Calculations were carried out with VASP 6.6.1 at the rev-vdW-DF2 level for 11 sheets that contain selenium. The minimum direct gap, electron affinity and ionisation energy obtained are listed below. The crystal structures had been relaxed beforehand with PBE+D3(BJ).

```
crystal,form,minimum direct gap (eV),electron affinity (eV),ionisation energy (eV)
ZrHf2Se6,2 layers,0.462,5.3,5.6
Zr2HfSe6,2 layers,1.107,5.4,5.7
Bi2Te2Se,single layer,1.216,4.7,5.5
HfSe2,3 layers,1.350,5.3,5.6
GaSe,2 layers,1.481,4.3,5.7
MoSe2,2 layers,1.518,4.2,5.3
WMoSe4,single layer,1.525,3.9,5.4
MoSeS,4 layers,1.605,4.9,5.5
InSe,single layer,1.639,4.6,6.2
GeAsSe,2 layers,1.669,4.2,5.7
Mo2SeS3,single layer,1.703,4.2,5.9
```

The largest minimum direct gap in the table is found for Mo2SeS3 (1.703 eV), and the smallest for ZrHf2Se6 (0.462 eV). A tendency is observed for the minimum direct gap to be smaller where the electron affinity is larger. A departure from this tendency is seen for MoSeS and GaSe. Although the electron affinity of MoSeS (4.9 eV) is larger than that of GaSe (4.3 eV), its minimum direct gap is larger, at 1.605 eV against 1.481 eV.